## Band gap and lattice parameter a across crystals of space group Pmm2 that contain phosphorus

We now look at 8 crystals of space group Pmm2 that contain phosphorus. Their band gap and lattice parameter a, as given below, come from LDA calculations carried out in GPAW 26.7.0.

```
crystal    band gap (eV)  a (Å)
Al3InSbP3           0.83  4.026
GaInAsP             0.31  4.027
AlGaSbP             0.28  4.065
In4As3P             0.00  4.219
GaBiSbP             0.00  4.053
GaInSbP             0.00  4.155
GaIn3Sb3P           0.00  4.361
GaInBiP             0.00  4.197
```

Crystals with a larger band gap mostly have a smaller lattice parameter a, although this is a tendency rather than a strict rule. Not every pair follows this. Although AlGaSbP has a larger band gap than GaBiSbP (0.28 eV against 0.00 eV), its lattice parameter a is larger (4.065 Å against 4.053 Å). Consider GaInAsP 4.027 Å, GaInSbP 4.155 Å, GaInBiP 4.197 Å. Here a single element is replaced by the one below it in the same group, and each time the lattice parameter a increases. GaIn3Sb3P has the largest lattice parameter a of the table, 4.361 Å. At the other end is Al3InSbP3, with 4.026 Å.